**Computed densities of states near the Fermi level for crystals of space group Pmm2**

The following table contains calculated values of the densities of states near the Fermi level for 7 crystals of space group Pmm2. The calculations were performed in GPAW 26.7.0 with PBE+D3(BJ). The geometries were taken from an earlier relaxation with PBE. The mean atomic mass is included for reference. It is determined by the formula, not by the calculations.

```
crystal	mean atomic mass (u)	DOS within 0.2 eV of the Fermi level (states/eV per atom)
Ga2Tl2SbAsP2	101	0.08
Ga3InSbN3	61	0.14
Si3GeSnC3	39	0.16
CuAg2Sn	99	0.28
AlBSbP	48	0.30
Ag3Hg3Sn2	145	0.40
InBSbP	70	0.47
```

At 0.47 states/eV per atom, the density of states near the Fermi level of InBSbP is the highest in this set. That of Ga2Tl2SbAsP2, at 0.08 states/eV per atom, is the lowest. From these data, no systematic connection between density of states near the Fermi level and mean atomic mass can be identified.